### Results for crystals of space group P-43m that contain carbon: Poisson's ratio and heat capacity at 300 K

Scope: 9 crystals of space group P-43m that contain carbon. Quantities: Poisson's ratio and heat capacity at 300 K. Method: PET-OMAD-S, run in UPET 0.3.1. The column for mean atomic mass follows directly from each formula and involves no calculation of the crystal.

| crystal | Poisson's ratio | isobaric heat capacity at 300 K (J/(K·mol of atoms)) | mean atomic mass (u) |
|---|---|---|---|
| Si4Ge3C | 0.285 | 21 | 42.8 |
| SiSn3C4 | 0.251 | 18 | 54.0 |
| Ge5C3 | 0.230 | 19 | 49.9 |
| Si4GeC3 | 0.229 | 17 | 27.6 |
| SiGe3C4 | 0.183 | 16 | 36.8 |
| Si3GeC4 | 0.182 | 14 | 25.6 |
| SiC7 | 0.147 | 10 | 14.0 |
| GeC7 | 0.145 | 10 | 19.6 |
| Si3C5 | 0.128 | 13 | 18.0 |

Of all entries, Si4Ge3C has the highest Poisson's ratio (0.285). The lowest belongs to Si3C5 (0.128). As a rule, the Poisson's ratio is higher for the crystals whose heat capacity at 300 K is higher. Compare Si3C5 and SiC7. The heat capacity at 300 K is 13 J/(K·mol of atoms) for Si3C5 and 10 J/(K·mol of atoms) for SiC7, and the Poisson's ratio is 0.128 for Si3C5 and 0.147 for SiC7. The crystal with the higher heat capacity at 300 K thus has the lower Poisson's ratio, against the tendency.